Computed work function, surface energy and mean nearest-neighbour distance for films with (100) faces

The work function, surface energy and mean nearest-neighbour distance shown here for 10 films with (100) faces come from PBE calculations run in GPAW.

| crystal | crystal structure | film | work function (eV) | surface energy (J/m²) | mean nearest-neighbour distance (Å) |
|---|---|---|---|---|---|
| SrCaGe(100) | Pnma | 8.2 Å | 2.31 | 0.6 | 3.14 |
| NaAlGe(100) | P4/nmm | 8.4 Å | 3.25 | 0.5 | 2.76 |
| BaAl4(100) | I4/mmm | 13.7 Å | 3.45 | 0.8 | 2.86 |
| CeCuAgGe2(100) | I-4m2 | 4.2 Å | 3.79 | 1.1 | 2.59 |
| LaAu2Si2(100) | I4/mmm | 4.4 Å | 4.10 | 1.0 | 2.66 |
| Pb2SeS(100) | Pmmn | 6.5 Å | 4.34 | 0.5 | 2.92 |
| TaAl3(100) | I4/mmm | 7.7 Å | 4.35 | 2.0 | 2.72 |
| MnGaGe(100) | P4/nmm | 3.9 Å | 4.39 | 1.1 | 2.52 |
| CoNiGe2(100) | Pmn2_1 | 6.8 Å | 4.53 | 1.6 | 2.33 |
| PdSi(100) | Pnma | 8.4 Å | 4.80 | 1.5 | 2.43 |

In most cases, the crystals with a larger mean nearest-neighbour distance show a lower surface energy. TaAl3(100) and MnGaGe(100) go against the trend. With 2.72 Å against 2.52 Å, TaAl3(100) has the larger mean nearest-neighbour distance, yet its surface energy of 2.0 J/m² is higher than the 1.1 J/m² of MnGaGe(100).